## Effective electron mass, effective hole mass and lattice parameter a across crystals of space group P-3m1 that contain nitrogen

Here are 11 crystals of space group P-3m1 that contain nitrogen with their effective electron mass, effective hole mass and lattice parameter a. These values come from r2SCAN calculations run in the unnamed plane-wave code. Keep in mind that the mean atomic mass comes from the formula, not from the calculations.

```
crystal,electron mass (mₑ),hole mass (mₑ),mean atomic mass (u),a (Å)
InAlN2,0.2,1.0,42.5,3.567
Sc2AlN3,0.3,0.4,26.5,3.087
Sc5InN6,0.4,0.4,35.3,3.206
YSc2N3,0.2,0.4,36.8,3.278
Hf2GeN4,0.3,0.9,69.4,3.535
CdHgC2N4,1.1,1.5,49.1,3.602
Sc2GaN3,0.4,0.7,33.6,3.136
YAlInN3,0.5,0.7,45.5,3.237
ScAlInN3,0.6,0.6,38.1,3.119
GaInN2,0.1,0.6,53.1,3.587
Sc5GaN6,0.3,0.6,31.5,3.159
```

The lattice parameter a ranges from 3.087 Å for Sc2AlN3 up to 3.602 Å for CdHgC2N4. Lattice parameter a and mean atomic mass broadly move in the same direction in this set: a larger lattice parameter a tends to come with a higher mean atomic mass. For Sc5InN6 and ScAlInN3, the lattice parameter a is 3.206 Å and 3.119 Å, and the mean atomic mass is 35.3 u and 38.1 u. Here the crystal with the larger lattice parameter a has the lower mean atomic mass, against the tendency.